Calculated density of states near the Fermi level, change in volume per atom and distance to the site's neighbours for point defects in crystals that contain nickel

Calculated quantities: density of states near the Fermi level, change in volume per atom and distance to the site's neighbours. Set: 11 point defects in crystals that contain nickel. Method: PBE. Program: VASP.

| crystal | crystal structure | defect | DOS within 0.4 eV of the Fermi level (states/eV per atom) | change in volume (%) | mean distance to neighbours (Å) |
|---|---|---|---|---|---|
| Ni3PtSi8 | P4/mmm | Fe-doped, cell of 24 atoms | 0.25 | -1.2 | 2.329 |
| Ti3NiCu2S8 | R-3m | Pd-doped, cell of 28 atoms | 0.43 | 0.8 | 2.347 |
| Al3Ni2 | P-3m1 | Si-doped, cell of 30 atoms | 0.27 | -0.7 | 2.372 |
| AlGaNi2 | P4/mmm | 12.5% Si | 0.42 | -0.7 | 2.430 |
| CoNi3Si8 | R-3m | 12.5% As | 0.32 | 4.0 | 2.442 |
| NiSi2 | fluorite | 25% Zn | 0.41 | 7.4 | 2.508 |
| Ni | I4/mmm | 12.5% Zn, +1.5% biaxial strain in the (001) plane | 1.33 | 1.6 | 2.511 |
| FeNiB | Amm2 | Pt-doped, cell of 24 atoms | 0.82 | 2.8 | 2.549 |
| TiNiPt2Si4 | Pm | 12.5% Al | 0.49 | 0.8 | 2.602 |
| Ti4Al11Ni | P4mm | 4.55% Si | 0.51 | -0.7 | 2.794 |
| ScNi2 | cubic Laves | Lu-doped, cell of 24 atoms | 0.82 | 1.0 | 2.931 |

Crystals with a larger distance to the site's neighbours mostly have a higher density of states near the Fermi level as well. CoNi3Si8 with 12.5% As and Pd-doped Ti3NiCu2S8 deviate from this tendency. CoNi3Si8 with 12.5% As has the larger distance to the site's neighbours of the two (2.442 Å against 2.347 Å), yet its density of states near the Fermi level is lower than that of Pd-doped Ti3NiCu2S8 (0.32 states/eV per atom against 0.43 states/eV per atom).